**Band gap, elastic constant C33 and density of crystals that contain oxygen from calculation**

Collected here are the band gap, elastic constant C33 and density of 8 crystals that contain oxygen. None of the values is taken from experiment, since each was obtained in an HSE06 calculation with the unnamed code.

```
crystal            band gap (eV)  C33 (GPa)  density (g/cm³)
SiO2 (I-42d)                7.60       91.7              2.2
SrYFe2O5 (P4/mmm)           0.00      192.9              5.5
LuSiO (R-3m)                1.29      194.1              7.4
ZnO (wurtzite)              2.51      218.6              5.7
CdSnO3 (R3c)                2.50      222.9              7.5
InCuO2 (R-3m)               1.70      344.0              6.4
NbO2 (I4_1/a)               1.47      410.4              5.9
MgHgO2 (R-3m)               3.29      426.7              7.9
```

The elastic constant C33 and the density broadly rise together: crystals whose elastic constant C33 is higher usually also have a higher density. An exception to the trend appears when NbO2 is compared with LuSiO. The elastic constant C33 of NbO2, 410.4 GPa, is higher than that of LuSiO, 194.1 GPa, and still its density is lower, 5.9 g/cm³ against 7.4 g/cm³. The elastic constant C33 spans a range from 91.7 GPa for SiO2 up to 426.7 GPa for MgHgO2.